The following values of defect formation energy, maximum shift of a host atom and density of states near the Fermi level were obtained from PBEsol calculations in VASP 6.6.1 for 10 point defects in crystals that contain tungsten.

```
crystal    crystal structure                                                           defect  defect formation energy (eV)  max. shift of a host atom (Å)  DOS within 0.4 eV of the Fermi level (states/eV per atom)
W2MoN3                 P-6m2                                     Mo vacancy, cell of 23 atoms                         −0.81                           0.09                                                       0.45
W3MoSi7Ge                 Cm                 Mo-on-W antisite (site 1 of 3), cell of 36 atoms                         −0.51                           0.01                                                       0.14
NbW4                  I4/mmm                               W-on-Nb antisite, cell of 25 atoms                          0.26                           0.02                                                       0.41
TaW2CN2                 P3m1                        W vacancy (next to 6 N), cell of 23 atoms                          0.51                           0.12                                                       0.28
W2C                    P-31m                                 C interstitial, cell of 28 atoms                          1.23                           0.13                                                       0.56
TiAl6W                  C2/m  W-on-Al antisite (next to 8 Al, 1 Ti and 3 W), cell of 24 atoms                          2.16                           0.07                                                       0.49
W2Si3Ge                   Pm              W vacancy (next to 1 Ge and 9 Si), cell of 23 atoms                          3.04                           0.13                                                       0.14
WMoSi4                  Cmme                                      W vacancy, cell of 35 atoms                          3.41                           0.08                                                       0.13
W                        bcc                                      W vacancy, cell of 31 atoms                          3.55                           0.03                                                       0.47
ZrWC                    P3m1                                     Zr vacancy, cell of 26 atoms                          4.47                           0.11                                                       0.55
```

There is no clear tendency linking the defect formation energy to the maximum shift of a host atom here. Separating the 3 crystals that contain carbon from the rest gives a mean maximum shift of a host atom of 0.12 Å for the former and 0.06 Å for the latter. The defect energies are for neutral defects, with atoms exchanged with the pure elements.